### Crystals of space group P4/nmm that contain antimony compared by elastic constant C44, elastic constant C13 and lattice parameter c

The table collects MACE-MPA-0 results from MACE for the elastic constant C44, elastic constant C13 and lattice parameter c of 6 crystals of space group P4/nmm that contain antimony.

```
crystal   C44 (GPa)  C13 (GPa)   c (Å)
LaMgBiSb      24.10         26  11.236
PaSb2         32.59         43   8.717
LaAgBiSb      32.86         44  10.728
GdAuSb2       39.44         57  10.053
YScSb         41.45         39   8.201
TaSiSb       112.02        128   8.386
```

A larger lattice parameter c largely goes together with a lower elastic constant C44, though not for every pair of crystals. LaAgBiSb departs from this trend: its lattice parameter c is larger than that of PaSb2 (10.728 Å against 8.717 Å), yet its elastic constant C44 is higher (32.86 GPa against 32.59 GPa). The elastic constant C44 ranges from 24.10 GPa for LaMgBiSb to 112.02 GPa for TaSiSb.